### Results for crystals that contain cobalt: densities

Calculations with PET-OMat-S in UPET were carried out for 7 crystals that contain cobalt, and the resulting densities are collected below. Mean atomic masses are given for reference and were obtained from the formulae, not from the calculations.

| crystal | structure | density (g/cm³) | mean atomic mass (u) |
|---|---|---|---|
| GaCoW2 | Heusler | 14.40 | 124.1 |
| NbCo2Pt | P4/mmm | 12.56 | 101.5 |
| MnFe4CoPt2 | P-6m2 | 11.83 | 90.9 |
| TaNb3Co8 | R3m | 10.19 | 77.6 |
| Co3Cu2 | P3m1 | 8.99 | 60.8 |
| AlCo2Cu | P4/mmm | 7.56 | 52.1 |
| Sr2CoWS6 | Fm-3m | 4.82 | 61.0 |

On the whole, the density is higher where the mean atomic mass is higher, although the tendency is not strict. One departure from this is found for Sr2CoWS6 compared with Co3Cu2. The mean atomic mass is higher for Sr2CoWS6 (61.0 u against 60.8 u), but the density is lower (4.82 g/cm³ against 8.99 g/cm³). Sr2CoWS6 is less dense than Co3Cu2 although its atoms are heavier. This is because they take up more room, 21.0 Å³ per atom against 11.2 Å³, and density is mean atomic mass divided by volume per atom. A similar mean atomic mass does not imply a similar density: Co3Cu2 and Sr2CoWS6, with 60.8 u and 61.0 u, have a density of 8.99 g/cm³ and 4.82 g/cm³, respectively.